The minimum direct gaps in this table belong to 14 crystals of three elements and result from calculations with optB86b-vdW in VASP. The crystal structures were relaxed with PBEsol before these calculations. The formula alone fixes the mean atomic mass, so this column does not come from the calculations.

| crystal | structure | minimum direct gap (eV) | mean atomic mass (u) |
|---|---|---|---|
| KHBr2 | I4/mcm | 4.519 | 49.98 |
| Ge2TeS | Cm | 0.473 | 76.23 |
| ScGaN2 | R-3m | 2.897 | 35.67 |
| KHCl2 | I4/mcm | 5.584 | 27.75 |
| BaZrO3 | P6_3/mmc | 3.187 | 55.31 |
| MgSnP2 | I-42d | 1.310 | 51.24 |
| SnC2O6 | C222 | 2.372 | 26.53 |
| Ba3Sc2O6 | I4/mmm | 2.005 | 54.35 |
| FeTeS | Pmn2_1 | 0.535 | 71.83 |
| Si2Ge3Sn | I-4m2 | 0.199 | 65.46 |
| MgCd2S3 | P3m1 | 1.555 | 57.55 |
| KAuO2 | Cmcm | 1.825 | 67.02 |
| MgZnO2 | Pmc2_1 | 2.152 | 30.42 |
| KHF2 | I4/mcm | 7.267 | 19.53 |

The minimum direct gap is largest for KHF2, at 7.267 eV, and smallest for Si2Ge3Sn, at 0.199 eV. The mean atomic mass and the minimum direct gap mostly move in opposite directions: where the mean atomic mass is higher, the minimum direct gap is usually smaller. KHBr2 and SnC2O6 go against the tendency. The mean atomic mass of KHBr2 is higher (49.98 u, compared with 26.53 u), and still its minimum direct gap is larger: 4.519 eV compared with 2.372 eV. The series KHF2 7.267 eV, KHCl2 5.584 eV, KHBr2 4.519 eV replaces one element by the next one down its group. The minimum direct gap drops at each step. The 3 crystals that contain hydrogen have a mean minimum direct gap of 5.790 eV. The others average 1.683 eV.